### Computed Young's modulus and volume per atom for a set of crystals of three elements

The table below lists the Young's modulus and volume per atom of 14 crystals of three elements, calculated with MACE-MPA-0 in MACE 0.3.16.

```
crystal           Young's modulus (GPa)  volume per atom (Å³)
AgPdSn8 (C222)                    20.18                  25.5
CaMg3Se4 (Cm)                     31.80                  29.2
In4CuAg (I422)                    33.36                  21.8
Pd4Te7Se (R3)                     59.26                  24.5
Ti2CoCu (P4/mmm)                  60.06                  13.9
NdAuPb (P6_3mc)                   87.01                  26.5
In3Ni2Au (Cmmm)                   99.70                  19.4
Ca3SbN (Pm-3m)                   106.35                  23.1
Mg5HgO6 (P4/mmm)                 171.30                  10.9
Ta2SiGe (Pmmm)                   185.31                  16.3
Co2NiSi2 (P3m1)                  187.15                  11.9
TaAlN2 (P3m1)                    190.20                  11.8
GaAlN2 (P-4m2)                   262.76                  11.2
LuYB8 (Pmc2_1)                   303.02                   9.9
```

LuYB8 tops the table for Young's modulus with 303.02 GPa, while AgPdSn8 comes last with 20.18 GPa. There is a broad tendency for a higher Young's modulus to go with a smaller volume per atom.

NdAuPb and In4CuAg go against this tendency. NdAuPb has the higher Young's modulus (87.01 GPa against 33.36 GPa), yet its volume per atom is larger (26.5 Å³ against 21.8 Å³). A near-identical Young's modulus, 59.26 GPa for Pd4Te7Se and 60.06 GPa for Ti2CoCu, does not bring a similar volume per atom. The values are 24.5 Å³ and 13.9 Å³.